**Computed density, lattice parameter a and lattice parameter b for crystals of space group I2_12_12_1**

For each of 15 crystals of space group I2_12_12_1, the table shows the density, lattice parameter a and lattice parameter b. These are calculated values (PBE, VASP). A calculation like this says nothing about whether each crystal can be made. A few of them are known only on paper.

```
crystal     density (g/cm³)   a (Å)   b (Å)
AlGaAsP                3.79  5.6185  5.6187
ZnSiAsP                3.99  5.5184  5.5654
GaAuSeS                6.66  5.7385  5.8648
ZnSnAsP                4.87  5.7996  5.8296
InBAsP                 4.95  5.2038  5.2257
GeSeS                  3.69  5.8039  6.0629
InAuSeS                6.60  5.9592  5.9836
AlCuAsBr               3.95  5.9078  6.1078
AlGa3Sb2P2             4.47  5.8503  5.8522
ZnCdTeSe               5.39  6.1568  6.1692
AlGaSbAs               4.56  5.9853  5.9901
HfSnS4                 4.66  7.1409  7.1563
GaCuAsF                4.39  5.2568  6.7189
ZnSnTeC                6.00  5.3754  5.4926
LiGaSeS                3.52  5.6899  5.8262
```

There is a clear tendency here. Where the lattice parameter a is larger, the lattice parameter b is usually larger too. AlGa3Sb2P2 and GaCuAsF go against this. AlGa3Sb2P2 has the larger lattice parameter a (5.8503 Å against 5.2568 Å), yet its lattice parameter b is smaller (5.8522 Å against 6.7189 Å).